Maximum shift of a host atom, defect formation energy and outward shift of the neighbours computed for point defects in crystals that contain selenium

The table below gives the maximum shift of a host atom, defect formation energy and outward shift of the neighbours of 10 point defects in crystals that contain selenium. All values come from MACE-MPA-0+D3(BJ) calculations carried out in MACE.

```
crystal    crystal structure                                                                                defect  max. shift of a host atom (Å)  defect formation energy (eV)  mean outward shift of neighbours (Å)
W4Se3S5                   Cm                                            Se vacancy (site 2 of 3), cell of 23 atoms                           0.10                          2.89                                 −0.04
PtSnSe2S2               P2/m                                                    S-on-Se antisite, cell of 24 atoms                           0.04                         −0.12                                 −0.02
WMoTeSe3                P3m1                                            Se vacancy (site 3 of 3), cell of 23 atoms                           0.13                          3.03                                  0.06
Hf3Se2S4               P-3m1                                             S vacancy (site 2 of 2), cell of 35 atoms                           0.12                          3.82                                  0.11
ZrHf2SeS5               P3m1                                     Zr-on-Hf antisite (next to 6 S), cell of 36 atoms                           0.02                          0.18                                  0.02
WMoSe4                 P-6m2  Se vacancy (next to 3 W), −1.6% biaxial strain in the (0001) plane, cell of 23 atoms                           0.15                          2.70                                 −0.11
In2TeSe               Pmn2_1                                     Se-on-Te antisite (site 1 of 2), cell of 32 atoms                           0.08                         −0.43                                 −0.06
Mo4Se7S                 P3m1                                     Se-on-Mo antisite (site 4 of 4), cell of 36 atoms                           0.21                          4.15                                  0.09
GaInSeS                  R3m                                                           S vacancy, cell of 27 atoms                           0.25                          3.00                                  0.24
Al8Se7S                   Cm                                            Se vacancy (site 3 of 7), cell of 31 atoms                           0.32                          3.20                                 −0.30
```

The table shows a general tendency for the defect formation energy to rise as the maximum shift of a host atom rises. The S vacancy in GaInSeS and the S vacancy in Hf3Se2S4 depart from the trend. With a maximum shift of a host atom of 0.25 Å, the S vacancy in GaInSeS exceeds the S vacancy in Hf3Se2S4 (0.12 Å), yet the defect formation energy of the S vacancy in GaInSeS, 3.00 eV, is lower than that of the S vacancy in Hf3Se2S4, 3.82 eV.

A mean defect formation energy of 3.29 eV characterizes the 3 crystals that contain molybdenum, compared with 1.79 eV for the others. Among these crystals, the Se-on-Mo antisite in Mo4Se7S has the highest defect formation energy, 4.15 eV, and the Se-on-Te antisite in In2TeSe the lowest, −0.43 eV. The calculations treat the defects as neutral and take the pure elements as the source and sink of the exchanged atoms.